Here are 18 crystals of space group P-6m2 with their density of states near the Fermi level and mean nearest-neighbour distance. Every value was computed with WC, and the runs were done in GPAW.

| crystal | DOS within 0.2 eV of the Fermi level (states/eV per atom) | mean nearest-neighbour distance (Å) |
|---|---|---|
| TaWMo2C4 | 0.31 | 2.08 |
| TaMnN2 | 0.49 | 2.12 |
| TaZnN2 | 0.44 | 2.17 |
| Ta2WCN2 | 0.27 | 2.19 |
| TiTa2CN2 | 0.70 | 2.20 |
| TaNbC2 | 0.83 | 2.26 |
| TaWMo2P4 | 0.81 | 2.37 |
| CrFe3 | 1.34 | 2.41 |
| TaWMo2As4 | 1.04 | 2.47 |
| SiSn | 0.29 | 2.54 |
| Zn3Pd | 0.32 | 2.62 |
| Zn2TeSe | 0.22 | 2.71 |
| LaAlGe | 0.19 | 2.75 |
| LaAlGa | 0.64 | 2.79 |
| Ag3Pd | 0.36 | 2.82 |
| Au3Pd | 0.42 | 2.84 |
| LaZnAl | 0.96 | 2.85 |
| BaAlGe | 0.55 | 2.86 |

The density of states near the Fermi level does not follow the mean nearest-neighbour distance in any obvious way here. Close in mean nearest-neighbour distance (2.84 Å and 2.85 Å), Au3Pd and LaZnAl still end up well apart in density of states near the Fermi level (0.42 states/eV per atom and 0.96 states/eV per atom).